Calculated values of the longitudinal speed of sound and bulk modulus follow for 11 crystals of three elements. The method is PBE+D3, and the program is VASP 6.6.1.

| crystal | structure | longitudinal speed of sound (km/s) | bulk modulus (GPa) |
|---|---|---|---|
| CsPbCl3 | cubic perovskite | 3.258 | 27 |
| LiAsSe2 | C2/m | 3.369 | 28 |
| CsCaCl3 | cubic perovskite | 4.174 | 28 |
| CsHgCl3 | cubic perovskite | 3.256 | 33 |
| CsCuCl3 | cubic perovskite | 3.917 | 38 |
| Cd2TeS | P-4m2 | 3.484 | 48 |
| Zn2TeS | P-4m2 | 4.348 | 60 |
| Al3SbAs2 | I-4m2 | 5.353 | 63 |
| LaHS | P4/nmm | 4.950 | 76 |
| ZnGeN2 | R-3m | 6.713 | 199 |
| ZnSiN2 | R-3m | 8.301 | 241 |

Highest value of longitudinal speed of sound: ZnSiN2, 8.301 km/s. Lowest value: CsHgCl3, 3.256 km/s. Crystals with a higher longitudinal speed of sound mostly have a higher bulk modulus as well.

Compare CsCaCl3 with Cd2TeS: the longitudinal speed of sound is 4.174 km/s and 3.484 km/s, so CsCaCl3 has the higher longitudinal speed of sound. The bulk modulus of CsCaCl3 (28 GPa) is nevertheless lower than that of Cd2TeS (48 GPa). Mean longitudinal speed of sound: 6.454 km/s for the 3 crystals that contain zinc, 3.970 km/s for the rest.